We report the net spin moment per atom and degree of spin polarisation near the Fermi level of 10 crystals of space group P4/mmm. All values were obtained from r2SCAN calculations performed with the unnamed plane-wave code. The crystal structures entering these calculations had been optimized with PBEsol.

```json
[
  {"crystal": "VPb2BiO6", "net moment per atom (μB)": 0.10, "degree of spin polarisation (%)": 20},
  {"crystal": "Co4Ni4CN", "net moment per atom (μB)": 0.88, "degree of spin polarisation (%)": 75},
  {"crystal": "VPb2AsO6", "net moment per atom (μB)": 0.12, "degree of spin polarisation (%)": 73},
  {"crystal": "Ba2FeHgS4", "net moment per atom (μB)": 0.41, "degree of spin polarisation (%)": 79},
  {"crystal": "Mn4Co4CN", "net moment per atom (μB)": 1.88, "degree of spin polarisation (%)": 13},
  {"crystal": "MnCo", "net moment per atom (μB)": 1.31, "degree of spin polarisation (%)": 5},
  {"crystal": "VPb2SbO6", "net moment per atom (μB)": 0.18, "degree of spin polarisation (%)": 84},
  {"crystal": "Ta4CoRu", "net moment per atom (μB)": 0.20, "degree of spin polarisation (%)": 47},
  {"crystal": "Fe4Co4CN", "net moment per atom (μB)": 1.68, "degree of spin polarisation (%)": 72},
  {"crystal": "Fe2CoNi", "net moment per atom (μB)": 2.12, "degree of spin polarisation (%)": 73}
]
```

A comparison of the net spin moment per atom with the degree of spin polarisation near the Fermi level yields no discernible pattern across this set. In the series VPb2AsO6 0.12 μB, VPb2SbO6 0.18 μB, VPb2BiO6 0.10 μB, where a single element is replaced by the next member of its group, the net spin moment per atom does not change monotonically. Averaged over the 6 crystals that contain cobalt, the net spin moment per atom is 1.34 μB. The other crystals average 0.20 μB.